Films that contain aluminium: mean nearest-neighbour distance, density of states near the Fermi level and work function

Below are 11 films that contain aluminium with their mean nearest-neighbour distance, density of states near the Fermi level and work function. All values are calculated: PBEsol, run in VASP.

| crystal | crystal structure | film | mean nearest-neighbour distance (Å) | DOS within 0.2 eV of the Fermi level (states/eV per atom) | work function (eV) |
|---|---|---|---|---|---|
| Al4CuPt(101) | P4/mmm | 6.7 Å | 2.455 | 0.335 | 4.270 |
| Al2CuIr(10-10) | P6_3mc | 10.8 Å | 2.466 | 0.336 | 4.246 |
| Al3Ni2(0001) | P-3m1 | 4.9 Å | 2.419 | 0.341 | 4.420 |
| AlPt(110) | CsCl type | 10.8 Å | 2.587 | 0.363 | 4.822 |
| Al2Au(111) | antifluorite | 17.3 Å | 2.585 | 0.415 | 4.443 |
| MgAl(10-10) | R-3m | 4.4 Å | 2.824 | 0.420 | 3.924 |
| AlNi(110) | CsCl type | 14.2 Å | 2.451 | 0.496 | 4.841 |
| Ti2Al7Pt6(10-10) | – | 11 Å, Ti at the surface | 2.493 | 0.561 | 4.164 |
| AlNi2Pt(110) | – | 8 Å, Pt at the surface | 2.454 | 0.776 | 5.231 |
| ScTaAl2(100) | Pmn2_1 | 7.6 Å | 2.733 | 0.853 | 3.523 |
| Sc3Ta3Zn2AlGa3(110) | – | 7 Å, Zn at the surface | 2.714 | 0.963 | 4.053 |

The mean nearest-neighbour distance and the work function tend to move in opposite directions here. One exception: AlPt(110) has a larger mean nearest-neighbour distance than Al4CuPt(101), 2.587 Å against 2.455 Å, but its work function is larger, 4.822 eV against 4.270 eV. The mean nearest-neighbour distance is largest for MgAl(10-10), with 2.824 Å, and smallest for Al3Ni2(0001), with 2.419 Å. Al4CuPt(101) and AlNi2Pt(110) have nearly the same mean nearest-neighbour distance, 2.455 Å and 2.454 Å, but clearly different work functions: 4.270 eV and 5.231 eV.